Results for crystals that contain chlorine, band gaps

Calculated here with PBE in Elk: band gaps of 15 crystals that contain chlorine, one row per crystal. For reference, the mean atomic mass is read off the formula rather than calculated.

| crystal | band gap (eV) | mean atomic mass (u) |
|---|---|---|
| SrClF (P4/nmm) | 5.947 | 47.4 |
| KCl (rock salt) | 5.053 | 37.3 |
| KCl (CsCl type) | 4.823 | 37.3 |
| Na3LiBr2Cl2 (Cmm2) | 4.271 | 38.3 |
| Cs2LaAgCl6 (Fm-3m) | 3.564 | 72.5 |
| BaCaCl2F2 (R-3m) | 3.282 | 47.7 |
| AlCl3 (R-3c) | 3.175 | 33.3 |
| PbBrCl (P4/nmm) | 2.724 | 107.5 |
| BaCdCl2F2 (R-3m) | 2.665 | 59.8 |
| LaTeCl (Pnma) | 0.887 | 100.7 |
| CuCl (wurtzite) | 0.540 | 49.5 |
| Cd2AsCl (P3m1) | 0.000 | 83.8 |
| Tl2WCl6 (Fm-3m) | 0.000 | 89.5 |
| Sn2NCl (R-3m) | 0.000 | 71.7 |
| Pb2NCl (R-3m) | 0.000 | 116.0 |

The mean atomic mass of SrClF is 47.4 u, close to the 47.7 u of BaCaCl2F2, yet the band gap is 5.947 eV for one and 3.282 eV for the other. Sorting by mean atomic mass roughly reverses the order by band gap, with a higher mean atomic mass usually meaning a smaller band gap. An exception is PbBrCl against Sn2NCl. Its mean atomic mass is higher (107.5 u against 71.7 u), yet its band gap is larger (2.724 eV against 0.000 eV). Those that contain fluorine, 3 in number, average a band gap of 3.965 eV. For the other crystals the mean is 2.086 eV.